Each row is one of 8 hafnium vacancies, and the columns give the defect formation energy, maximum shift of a host atom and outward shift of the neighbours. The numbers are calculated, using PET-OMat-S+D3(BJ) as implemented in UPET.

```
crystal     crystal structure                                                                                      defect  defect formation energy (eV)  max. shift of a host atom (Å)  mean outward shift of neighbours (Å)
Hf2Sn2SeS7                 Cm                                                                Hf vacancy, cell of 23 atoms                          6.18                          0.912                                   0.0
Hf5Se3S7                 P3m1                                                  Hf vacancy (site 3 of 5), cell of 44 atoms                          6.67                          1.873                                   0.3
Zr2Hf3SeS9                 Cm                                         Hf vacancy (next to 4 S and 2 Se), cell of 29 atoms                          7.26                          0.837                                   0.1
HfSeS                    P2/m  Hf vacancy (next to 4 S and 2 Se), −3% biaxial strain in the (100) plane, cell of 23 atoms                          7.27                          0.493                                   0.1
Hf3SeS5                    Cm                                         Hf vacancy (next to 5 S and 1 Se), cell of 26 atoms                          7.89                          0.611                                   0.1
CaHfO2F2                  R3m                                                                Hf vacancy, cell of 23 atoms                         15.55                          0.486                                   0.1
ZrHf3O8                 I-42m                                                  Hf vacancy (site 2 of 2), cell of 23 atoms                         16.74                          0.213                                   0.2
ZrHfO4                 I4_1/a                                                                Hf vacancy, cell of 23 atoms                         16.81                          0.204                                   0.2
```

- Roughly speaking, the crystals with the higher defect formation energy are the ones with the smaller maximum shift of a host atom, though there are exceptions.
- The Hf vacancy in Hf5Se3S7 and the Hf vacancy in Hf2Sn2SeS7 go against the trend. The Hf vacancy in Hf5Se3S7 has the higher defect formation energy of the two (6.67 eV versus 6.18 eV), but its maximum shift of a host atom of 1.873 Å is larger than the 0.912 Å we get for the Hf vacancy in Hf2Sn2SeS7.
- The defect formation energy is highest for the Hf vacancy in ZrHfO4 (16.81 eV) and lowest for the Hf vacancy in Hf2Sn2SeS7 (6.18 eV).
- If we split the table, the 5 crystals that contain sulfur average 7.05 eV in defect formation energy, and the others average 16.37 eV.